Survey of crystals that contain sulfur: density and mean nearest-neighbour distance

For 14 crystals that contain sulfur, the density and mean nearest-neighbour distance were calculated with SevenNet-l3i5, using SevenNet. The table collects the results. Unlike the other columns, the mean atomic mass comes from the chemical formula, not from the calculations.

```json
[
  {"crystal": "MnS2", "structure": "Pa-3", "density (g/cm³)": 4.72, "mean atomic mass (u)": 39.69, "mean nearest-neighbour distance (Å)": 2.29},
  {"crystal": "ScCuS2", "structure": "P3m1", "density (g/cm³)": 3.91, "mean atomic mass (u)": 43.16, "mean nearest-neighbour distance (Å)": 2.35},
  {"crystal": "NaTaS2O", "structure": "P4/mmm", "density (g/cm³)": 5.05, "mean atomic mass (u)": 56.81, "mean nearest-neighbour distance (Å)": 2.39},
  {"crystal": "Al2S3", "structure": "R-3c", "density (g/cm³)": 2.84, "mean atomic mass (u)": 30.03, "mean nearest-neighbour distance (Å)": 2.39},
  {"crystal": "Zn2Cd3Se2S3", "structure": "R3m", "density (g/cm³)": 4.76, "mean atomic mass (u)": 72.21, "mean nearest-neighbour distance (Å)": 2.47},
  {"crystal": "Rh3Sn2S2", "structure": "R-3m", "density (g/cm³)": 7.95, "mean atomic mass (u)": 87.18, "mean nearest-neighbour distance (Å)": 2.47},
  {"crystal": "ZrCrAgS4", "structure": "P2/m", "density (g/cm³)": 4.31, "mean atomic mass (u)": 54.19, "mean nearest-neighbour distance (Å)": 2.50},
  {"crystal": "Hf3SnS8", "structure": "I-42m", "density (g/cm³)": 6.00, "mean atomic mass (u)": 75.89, "mean nearest-neighbour distance (Å)": 2.54},
  {"crystal": "Sr2PdS3", "structure": "Immm", "density (g/cm³)": 4.24, "mean atomic mass (u)": 62.97, "mean nearest-neighbour distance (Å)": 2.58},
  {"crystal": "HgS", "structure": "P6_3mc", "density (g/cm³)": 7.13, "mean atomic mass (u)": 116.33, "mean nearest-neighbour distance (Å)": 2.60},
  {"crystal": "Cd5Te2SeS2", "structure": "I-4m2", "density (g/cm³)": 5.19, "mean atomic mass (u)": 96.03, "mean nearest-neighbour distance (Å)": 2.68},
  {"crystal": "Na3Bi2PS6", "structure": "P-3m1", "density (g/cm³)": 4.35, "mean atomic mass (u)": 59.19, "mean nearest-neighbour distance (Å)": 2.78},
  {"crystal": "TlS", "structure": "I4/mcm", "density (g/cm³)": 7.07, "mean atomic mass (u)": 118.22, "mean nearest-neighbour distance (Å)": 2.81},
  {"crystal": "Pb2SeS", "structure": "Pmmn", "density (g/cm³)": 7.63, "mean atomic mass (u)": 131.36, "mean nearest-neighbour distance (Å)": 3.02}
]
```

- Of all entries, Rh3Sn2S2 shows the highest density and Al2S3 the lowest density.
- As a rule, though not without exceptions, a higher density goes with a higher mean atomic mass in this table.
- The tendency does not hold for MnS2 and Sr2PdS3. The density of MnS2 is higher (4.72 g/cm³ against 4.24 g/cm³), but its mean atomic mass is lower (39.69 u against 62.97 u).
- Sr2PdS3 is less dense than MnS2 although its atoms are heavier. The reason is volume: each atom of Sr2PdS3 takes up 24.6 Å³, against 14.0 Å³ for MnS2. Density is mean atomic mass over volume per atom, so the extra room outweighs the extra mass.
- Rh3Sn2S2 and TlS also break the trend. The density of Rh3Sn2S2 is higher (7.95 g/cm³ vs. 7.07 g/cm³), but its mean atomic mass is lower (87.18 u vs. 118.22 u).
- Volume per atom: 27.8 Å³ for TlS, 18.2 Å³ for Rh3Sn2S2. This explains why TlS is less dense than Rh3Sn2S2 even with the heavier atoms, because density is mass per atom divided by volume per atom.